Maximum shift of a host atom and maximum atomic spin moment across barium vacancies

We calculate the maximum shift of a host atom and maximum atomic spin moment of 12 barium vacancies with PBE, running VASP, and collect the results in this table.

| crystal | crystal structure | defect | max. shift of a host atom (Å) | max. spin moment of an atom (μB) |
|---|---|---|---|---|
| Ba2TaFeO6 | P4/mmm | Ba vacancy, cell of 29 atoms | 0.287 | 3.66 |
| BaFe2S4 | I4/m | Ba vacancy, cell of 27 atoms | 0.049 | 2.29 |
| Ba2NiMoO6 | Fm-3m | Ba vacancy, cell of 29 atoms | 0.285 | 1.60 |
| Ba3Hf2SnO9 | P-3m1 | Ba vacancy (site 2 of 2), cell of 29 atoms | 0.089 | 0.22 |
| Ba2LuNbO6 | Fm-3m | Ba vacancy, cell of 29 atoms | 0.123 | 0.17 |
| Ba2TiPbO6 | P4mm | Ba vacancy, cell of 29 atoms | 0.204 | 0.16 |
| Ba2TiO4 | I4/mmm | Ba vacancy, cell of 34 atoms | 0.170 | 0.15 |
| Ba2SnPbO6 | C2/m | Ba vacancy, cell of 29 atoms | 0.298 | 0.14 |
| Ba2ZrTiO6 | Fm-3m | Ba vacancy, cell of 29 atoms | 0.086 | 0.13 |
| BaZrO3 | I4/mcm | Ba vacancy, cell of 29 atoms | 0.138 | 0.12 |
| BaTiO3 | R3m | Ba vacancy, −1.6% biaxial strain in the (0001) plane, cell of 34 atoms | 0.095 | 0.11 |
| Ba2MgReO6 | Fm-3m | Ba vacancy, cell of 29 atoms | 0.105 | 0.01 |

We see no clear link between the maximum atomic spin moment and the maximum shift of a host atom across this table. The table's largest maximum shift of a host atom belongs to the Ba vacancy in Ba2SnPbO6 (0.298 Å), its smallest to the Ba vacancy in BaFe2S4 (0.049 Å).